The table lists the density, density of states near the Fermi level and lattice parameter a of 14 crystals of space group Pm-3, calculated with PBEsol in VASP. Mean atomic masses are obtained from the formulas, independently of any calculation.

| crystal | density (g/cm³) | DOS within 0.2 eV of the Fermi level (states/eV per atom) | a (Å) | mean atomic mass (u) |
|---|---|---|---|---|
| Cr6AlGa | 7.3 | 0.658 | 4.538 | 51 |
| V6FeNi | 7.2 | 0.852 | 4.600 | 53 |
| V6NiSi | 6.6 | 1.701 | 4.632 | 49 |
| V6FePt | 9.0 | 0.722 | 4.678 | 70 |
| Cr6GaPb | 9.5 | 0.739 | 4.693 | 74 |
| ZnNiW6 | 17.2 | 0.744 | 4.907 | 153 |
| CoPtW6 | 18.7 | 1.108 | 4.936 | 170 |
| CuPtW6 | 18.7 | 0.885 | 4.949 | 170 |
| PtIrMo6 | 13.2 | 1.206 | 4.952 | 120 |
| Ti6AuIr | 9.0 | 1.218 | 4.992 | 85 |
| Nb6ZnNi | 8.7 | 1.392 | 5.062 | 85 |
| Ti6InSn | 6.2 | 1.511 | 5.179 | 65 |
| Zr6ZnCu | 7.2 | 1.085 | 5.395 | 85 |
| Zr6ZnPd | 7.5 | 1.301 | 5.416 | 90 |

The mean atomic mass and the density tend to rise together. Zr6ZnPd and Cr6GaPb run against this tendency. Zr6ZnPd has the higher mean atomic mass, 90 u against 74 u, but its density, 7.5 g/cm³, is lower than the 9.5 g/cm³ of Cr6GaPb. Although the atoms of Zr6ZnPd are heavier on average than those of Cr6GaPb, the density of Zr6ZnPd is lower. This follows from the volume per atom, which is 19.9 Å³ for Zr6ZnPd and 12.9 Å³ for Cr6GaPb. Since density is mean atomic mass over volume per atom, the larger volume accounts for the difference. The same deviation also occurs for Zr6ZnCu and V6FePt. With 85 u, Zr6ZnCu has the higher mean atomic mass of the two (V6FePt: 70 u), yet its density of 7.2 g/cm³ is lower than the 9.0 g/cm³ of V6FePt. Density equals mean atomic mass over volume per atom. For Zr6ZnCu the mean atomic mass is larger than for V6FePt, but the volume per atom is also larger, 19.6 Å³ against 12.8 Å³, and by a greater factor. Hence Zr6ZnCu is the less dense crystal. Mean density: 18.2 g/cm³ for the 3 crystals that contain tungsten, 8.3 g/cm³ for the rest.